**Crystals of space group C2 compared by volume per atom, density, effective hole mass and band gap**

The table below lists the volume per atom, density, effective hole mass and band gap of 7 crystals of space group C2. All values were calculated with PBE+D3(BJ) in GPAW.

| crystal | volume per atom (Å³) | density (g/cm³) | hole mass (mₑ) | band gap (eV) |
|---|---|---|---|---|
| AlGaCl6 | 22.649 | 2.836 | 1.663 | 3.64 |
| Nb2BiSbCl16 | 28.529 | 3.154 | 1.926 | 1.54 |
| AlPTe2S2 | 28.264 | 3.694 | 0.828 | 0.45 |
| BiSbBr6 | 34.732 | 4.842 | 2.065 | 2.28 |
| ZrTiI8 | 37.629 | 5.094 | 0.613 | 1.01 |
| HfTiI8 | 37.662 | 5.474 | 0.621 | 1.00 |
| Te2S | 27.284 | 5.828 | 0.173 | 0.48 |

Te2S has the highest density in the table (5.828 g/cm³), and AlGaCl6 the lowest (2.836 g/cm³). Crystals with a higher density mostly have a smaller effective hole mass, though this is a tendency and not a strict rule. BiSbBr6 and AlGaCl6 go against this trend. BiSbBr6 has the higher density of the two (4.842 g/cm³ against 2.836 g/cm³), yet its effective hole mass (2.065 mₑ) is larger than that of AlGaCl6 (1.663 mₑ).